The table gives the ionisation energy and band gap calculated for 9 films that contain selenium. The calculations were performed with SIESTA at the LDA level. The atomic positions and cell parameters had been optimized with PBE before these calculations were performed.

| crystal | crystal structure | film | ionisation energy (eV) | band gap (eV) |
|---|---|---|---|---|
| GeSe2(110) | I-42d | 10.7 Å | 6.092 | 1.34 |
| Zn3Cd2SeS4(11-20) | R3m | 6.0 Å | 6.291 | 2.19 |
| ZrCdSeC(11-20) | P3m1 | 6.0 Å | 3.558 | 1.15 |
| Pb2SeS(11-20) | R-3m | 4.3 Å | 4.939 | 1.60 |
| Mg3Se2S(11-20) | P3m1 | 4.2 Å | 6.594 | 3.23 |
| ZnSe(10-10) | wurtzite | 14.0 Å | 5.882 | 1.59 |
| NaBiSe2(001) | Fd-3m | 12.1 Å | 5.163 | 1.43 |
| SnPbTeSe(11-20) | R3m | 8.9 Å | 4.790 | 0.81 |
| ZnHg2Te2Se(100) | I-4m2 | 4.5 Å | 5.482 | 1.44 |

Of all entries, Mg3Se2S(11-20) shows the largest band gap (3.23 eV) and SnPbTeSe(11-20) the smallest (0.81 eV). On the whole, crystals with a higher ionisation energy are found to have a larger band gap. Contrary to this tendency, GeSe2(110) has a higher ionisation energy than Pb2SeS(11-20) (6.092 eV against 4.939 eV), while its band gap is smaller (1.34 eV against 1.60 eV).